**Computed basal-plane product of resistivity and mean free path and lattice parameter a for crystals of the WC type**

The table below lists the basal-plane product of resistivity and mean free path and lattice parameter a of 15 crystals of the WC type, all calculated with PBE in VASP.

\begin{tabular}{lrr}
\hline
crystal & basal-plane product of resistivity and mean free path (×10⁻¹⁶ Ω m²) & a (Å) \\
\hline
WGe & 29.04 & 3.214 \\
MoSb & 15.47 & 3.578 \\
AlNi & 14.22 & 2.761 \\
MoP & 12.78 & 3.241 \\
AlCu & 12.45 & 2.788 \\
AlAg & 11.97 & 2.965 \\
LiPt & 7.26 & 2.754 \\
CuPt & 6.89 & 2.727 \\
CoPd & 6.72 & 2.689 \\
RuRe & 6.23 & 2.753 \\
MoN & 6.23 & 2.873 \\
CoRh & 6.03 & 2.657 \\
CuIr & 6.02 & 2.684 \\
LiIr & 5.36 & 2.666 \\
LiRh & 4.94 & 2.665 \\
\hline
\end{tabular}

At the top end of the lattice parameter a values sits MoSb with 3.578 Å. At the bottom end is CoRh with 2.657 Å. Broadly, where the basal-plane product of resistivity and mean free path is larger, the lattice parameter a is larger too. The trend does not hold for AlNi and AlAg. Although the basal-plane product of resistivity and mean free path of AlNi is larger (14.22 ×10⁻¹⁶ Ω m² versus 11.97 ×10⁻¹⁶ Ω m²), its lattice parameter a (2.761 Å) is smaller than that of AlAg (2.965 Å). The tendency also fails for LiPt compared with MoN. The basal-plane product of resistivity and mean free path of LiPt is larger (7.26 ×10⁻¹⁶ Ω m² against 6.23 ×10⁻¹⁶ Ω m²), and yet its lattice parameter a is smaller than that of MoN (2.754 Å against 2.873 Å). The 3 crystals that contain molybdenum have a mean lattice parameter a of 3.231 Å, compared with 2.777 Å for the rest.